The table below holds 10 crystals that contain nitrogen. Its columns give the mean nearest-neighbour distance and density. The values come from calculations with GFN1-xTB in tblite.

| crystal | structure | mean nearest-neighbour distance (Å) | density (g/cm³) |
|---|---|---|---|
| AlB3P2N2 | Imm2 | 1.73 | 2.340 |
| AlB5As2N4 | P3m1 | 1.75 | 3.620 |
| ZrSi4GeN8 | C2/m | 1.85 | 4.777 |
| B3As2N | P3m1 | 1.83 | 4.990 |
| B5As4N | R3m | 1.91 | 5.187 |
| Ti2CN | Pmmn | 2.10 | 5.309 |
| ScGa3N4 | Pm | 1.96 | 5.389 |
| Ga4AsN3 | P-43m | 2.12 | 5.403 |
| In4As3N | P-43m | 2.40 | 5.889 |
| Si4GePbN8 | R3m | 1.90 | 5.985 |

A higher density usually means a larger mean nearest-neighbour distance in this table. The link is a tendency, not an exact one. Compare Si4GePbN8 with Ti2CN. The density of Si4GePbN8 is higher, 5.985 g/cm³ against 5.309 g/cm³. But the mean nearest-neighbour distance of Si4GePbN8 is smaller, 1.90 Å against 2.10 Å. The highest density in the table is that of Si4GePbN8. The lowest is that of AlB3P2N2.